Poisson's ratio, longitudinal speed of sound, elastic constant C11 and elastic constant C12 of crystals of space group Pa-3

The following table covers 10 crystals of space group Pa-3 and gives their Poisson's ratio, longitudinal speed of sound, elastic constant C11 and elastic constant C12 as calculated with PBEsol in VASP.

| crystal | Poisson's ratio | longitudinal speed of sound (km/s) | C11 (GPa) | C12 (GPa) |
|---|---|---|---|---|
| MgTe2 | 0.27 | 3.69 | 74 | 26.61 |
| InAs | 0.29 | 3.84 | 89 | 38.11 |
| PdSe2 | 0.38 | 4.16 | 124 | 83.35 |
| NiSe2 | 0.31 | 4.92 | 180 | 76.46 |
| FeTe2 | 0.19 | 5.18 | 268 | 39.02 |
| AlAs | 0.25 | 5.64 | 125 | 45.05 |
| CuS2 | 0.31 | 5.70 | 139 | 71.32 |
| FeSe2 | 0.19 | 6.21 | 344 | 46.99 |
| FeS2 | 0.17 | 8.55 | 456 | 46.28 |
| SiO2 | 0.22 | 11.85 | 659 | 166.26 |

A higher longitudinal speed of sound usually goes with a higher elastic constant C11 in this set. The trend fails for AlAs against NiSe2: AlAs leads in longitudinal speed of sound (5.64 km/s against 4.92 km/s), but its elastic constant C11 is lower (125 GPa against 180 GPa). Moving one element down its group, the longitudinal speed of sound falls at each step: FeS2 8.55 km/s, FeSe2 6.21 km/s, FeTe2 5.18 km/s. At 11.85 km/s, the longitudinal speed of sound of SiO2 is the highest in the set. MgTe2 has the lowest, 3.69 km/s.